The values in the table are computed ones: the densities of states near the Fermi level of 17 crystals of space group C2/m, from r2SCAN runs in GPAW. Before these calculations, the structures had already been relaxed with PBE. The mean atomic mass is not a calculated property here. It is taken straight from the composition given by the formula.

| crystal | DOS within 0.2 eV of the Fermi level (states/eV per atom) | mean atomic mass (u) |
|---|---|---|
| Ca6MgAu | 1.03 | 57.72 |
| TiCu | 0.97 | 55.71 |
| WMo6 | 0.56 | 108.51 |
| W2Mo3 | 0.52 | 131.11 |
| Al3Ag | 0.34 | 47.20 |
| TiNbAl6 | 0.31 | 37.83 |
| Cu6Pt | 0.31 | 82.34 |
| Ta2NbSi6 | 0.27 | 69.26 |
| WP2 | 0.27 | 81.93 |
| Hf4CN3 | 0.26 | 96.00 |
| NbW2Si6 | 0.24 | 69.90 |
| MoP2 | 0.22 | 52.63 |
| FeReB8 | 0.22 | 32.85 |
| Sr2LaTaAs4 | 0.15 | 99.35 |
| VReSi4 | 0.13 | 58.25 |
| W2MoSi6 | 0.07 | 70.24 |
| SiGeC | 0.05 | 37.58 |

Taken side by side, the mean atomic mass and the density of states near the Fermi level of these crystals scatter without a clear pattern. If we split the table into the 5 crystals that contain silicon and the rest, the mean density of states near the Fermi level comes out at 0.15 states/eV per atom and 0.43 states/eV per atom respectively.